Densities for crystals of space group I4/mmm

Calculated values of densities are reported here for 14 crystals of space group I4/mmm. They were obtained with VASP at the BLYP+D3(BJ) level. The mean atomic mass is fixed by the chemical formula and is therefore not a result of the calculations.

```
crystal,mean atomic mass (u),density (g/cm³)
TlF,111.7,6.8
SiO2,20.0,1.9
Ge,72.6,5.1
BaO2,56.4,5.4
WSi2,80.0,10.0
Rb,85.5,1.8
Cu,63.5,9.4
In,114.8,7.1
Cs,132.9,2.1
Sn,118.7,7.2
Sb,121.8,7.4
HfH3,45.4,11.1
CsAuBr3,113.9,5.5
BaNi2P2,63.3,5.8
```

The values of density span the interval between 1.8 g/cm³, for Rb, and 11.1 g/cm³, for HfH3. We find no consistent trend linking the density to the mean atomic mass among the entries listed.